Mean nearest-neighbour distance, Young's modulus and bulk modulus across crystals of space group Pm

For this table we took 11 crystals of space group Pm and ran MACE-MPA-0 calculations in MACE 0.3.16 to get their mean nearest-neighbour distance, Young's modulus and bulk modulus. Mean atomic mass was taken straight from the formula rather than from the calculations.

```
crystal        mean nearest-neighbour distance (Å)  mean atomic mass (u)  Young's modulus (GPa)  bulk modulus (GPa)
NbSi2GeO8                                   1.8600                 29.14                  348.2                 231
Zr2HfTiSi4                                  2.5494                 65.14                  249.9                 156
ZrTi2TaSi4                                  2.5036                 60.03                  231.5                 155
Hf2TiCo3SiGe2                               2.4869                 83.89                  207.2                 174
Ta2VCN2                                     2.0584                 75.48                  184.1                 215
Be2Al3GaO8                                  1.7239                 21.19                  166.7                 152
Pd3RuSi2Ge2                                 2.4614                 77.72                  152.7                 138
Zr3NiSi4                                    2.4923                 55.59                  143.1                 125
Y2SiGeO7                                    1.7871                 35.50                  135.6                 101
LaY3O6                                      2.2944                 50.16                  113.3                 124
Hf3Ge3N8                                    1.9207                 61.82                  100.0                  87
```

For bulk modulus, the range ran from 87 GPa for Hf3Ge3N8 up to 231 GPa for NbSi2GeO8. As a tendency rather than a strict rule, the crystals with the higher bulk moduli also had the higher Young's moduli. Take Ta2VCN2 and Zr2HfTiSi4. Ta2VCN2 had a higher bulk modulus (215 GPa vs. 156 GPa) but a lower Young's modulus (184.1 GPa vs. 249.9 GPa), which went against the trend.

Calculations of this sort did not show which of these crystals can be made, and some of them have only ever existed on paper.